# Crystals of two elements: computed Fermi velocity and density

The Fermi velocity and density given below were computed for 13 crystals of two elements at the MS2 level, with GPAW 26.7.0 used for all runs.

| crystal | mean Fermi velocity (×10⁵ m/s) | density (g/cm³) |
|---|---|---|
| SnAs (rock salt) | 15.015 | 6.948 |
| LiPb (CsCl type) | 14.660 | 8.272 |
| SiGe (NiAs type) | 12.000 | 4.770 |
| GaP (WC type) | 11.362 | 4.798 |
| Al2Pt (antifluorite) | 10.100 | 8.028 |
| Cu3Au (Cu3Au type) | 8.645 | 12.546 |
| AgPd (WC type) | 6.871 | 11.399 |
| MnPd (CsCl type) | 6.790 | 9.050 |
| NbS (WC type) | 5.832 | 6.699 |
| AlRu (CsCl type) | 5.522 | 7.987 |
| MnZn (CsCl type) | 3.524 | 7.812 |
| NiCu (P4/mmm) | 3.409 | 9.442 |
| Zr3Cu (Cu3Au type) | 2.824 | 7.143 |

No clear relation between density and Fermi velocity is seen in this table. In terms of density, Cu3Au comes out on top with 12.546 g/cm³, and SiGe at the bottom with 4.770 g/cm³.